### Table of band gap and ionisation energy for films that contain phosphorus

Here are 17 films that contain phosphorus. The columns show band gap and ionisation energy. These are calculated values. The method is HSE06, and the program is VASP 6.6.1. Before these calculations, the structures were relaxed. The method for that step was PBEsol.

| crystal | crystal structure | film | band gap (eV) | ionisation energy (eV) |
|---|---|---|---|---|
| Li3P(10-10) | P6_3/mmc | 14.6 Å | 0.85 | 4.17 |
| Ga2InSb2P(010) | Imm2 | 8.6 Å | 0.80 | 4.79 |
| Cd2Si2SbP3(11-20) | – | 8 Å, Sb at the surface | 0.96 | 5.17 |
| In2AsP(11-20) | R3m | 10.6 Å | 1.52 | 5.38 |
| AlGaSbP(11-20) | P3m1 | 6.1 Å | 1.03 | 5.45 |
| Ga2PN(110) | – | 8 Å, N at the surface | 0.76 | 5.49 |
| GaTlAsP(11-20) | R3m | 4.1 Å | 1.88 | 5.55 |
| Ga3SbAsP(11-20) | P3m1 | 4.1 Å | 2.13 | 5.60 |
| InP(110) | – | 8 Å, P at the surface | 1.98 | 5.64 |
| Al3GaSb3P(010) | Cm | 4.2 Å | 2.13 | 5.65 |
| MgZnPI(11-20) | P3m1 | 6.4 Å | 2.49 | 5.70 |
| AlGa2In2P5(010) | Imm2 | 4.0 Å | 2.49 | 5.83 |
| AlGaPN(11-20) | P3m1 | 5.2 Å | 2.16 | 5.85 |
| Al3As2P(100) | I-4m2 | 5.9 Å | 0.91 | 5.88 |
| Al2PN(11-20) | P3m1 | 5.2 Å | 2.31 | 5.89 |
| Ga4InP5(11-20) | R3m | 3.9 Å | 2.53 | 5.98 |
| Al2InP3(010) | Imm2 | 11.9 Å | 1.76 | 6.00 |

The top value of the ionisation energy belongs to Al2InP3(010): 6.00 eV. The bottom value belongs to Li3P(10-10): 4.17 eV. A larger band gap mostly goes with a higher ionisation energy. The link is not strict. An exception is Ga3SbAsP(11-20) compared with Al3As2P(100). Its band gap is larger: 2.13 eV versus 0.91 eV. Its ionisation energy is lower: 5.60 eV versus 5.88 eV. Consider the crystals that contain aluminium. There are 7 of them. On average their ionisation energy is 5.79 eV, against 5.35 eV for the others.